The 9 point defects in crystals that contain iron in the table below were treated with PBEsol in VASP 6.6.1, and their calculated defect formation energy, density of states near the Fermi level and maximum atomic spin moment are listed.

| crystal | crystal structure | defect | defect formation energy (eV) | DOS within 0.4 eV of the Fermi level (states/eV per atom) | max. spin moment of an atom (μB) |
|---|---|---|---|---|---|
| MnAlFeAu | F-43m | Au-on-Mn antisite, cell of 32 atoms | 0.4 | 0.6 | 3.098 |
| FeAgO2 | R-3m | Fe vacancy, cell of 27 atoms | 1.9 | 0.6 | 1.343 |
| Fe2MoB4 | Immm | B vacancy (5-fold site), cell of 34 atoms | 0.9 | 0.6 | 1.265 |
| BaAl9Fe2 | P6/mmm | Al vacancy (2-fold site), cell of 23 atoms | 2.8 | 0.6 | 1.125 |
| YAl8Fe4 | I4/mmm | Al vacancy (14-fold site), cell of 25 atoms | 2.6 | 0.7 | 1.535 |
| InFe3O6 | R3 | Fe-on-In antisite, cell of 40 atoms | 0.8 | 0.7 | 3.750 |
| FeRu2Sn | Heusler | Fe-on-Ru antisite, cell of 32 atoms | 0.1 | 0.7 | 3.063 |
| Fe3Co3O8 | R-3m | Co vacancy (6-fold site), cell of 27 atoms | 1.0 | 0.8 | 2.303 |
| Fe2Ni | Immm | Fe vacancy, cell of 26 atoms | 1.8 | 1.0 | 2.656 |

Broadly speaking, the maximum atomic spin moment and the defect formation energy move in opposite directions: where the former is larger, the latter is usually lower. The comparison of the Al vacancy in YAl8Fe4 with the B vacancy in Fe2MoB4 runs counter to this trend. Although the Al vacancy in YAl8Fe4 has the larger maximum atomic spin moment of the two (1.535 μB against 1.265 μB), its defect formation energy is higher (2.6 eV against 0.9 eV). A further exception is the Fe-on-In antisite in InFe3O6: its maximum atomic spin moment of 3.750 μB is larger than that of the Fe-on-Ru antisite in FeRu2Sn (3.063 μB), yet its defect formation energy, 0.8 eV, is higher than the 0.1 eV found for the Fe-on-Ru antisite in FeRu2Sn. The Al vacancy in BaAl9Fe2 shows the highest defect formation energy (2.8 eV) and the Fe-on-Ru antisite in FeRu2Sn the lowest (0.1 eV). Averaged over the 3 crystals that contain aluminium, the defect formation energy is 1.9 eV. For the other crystals the mean is 1.1 eV.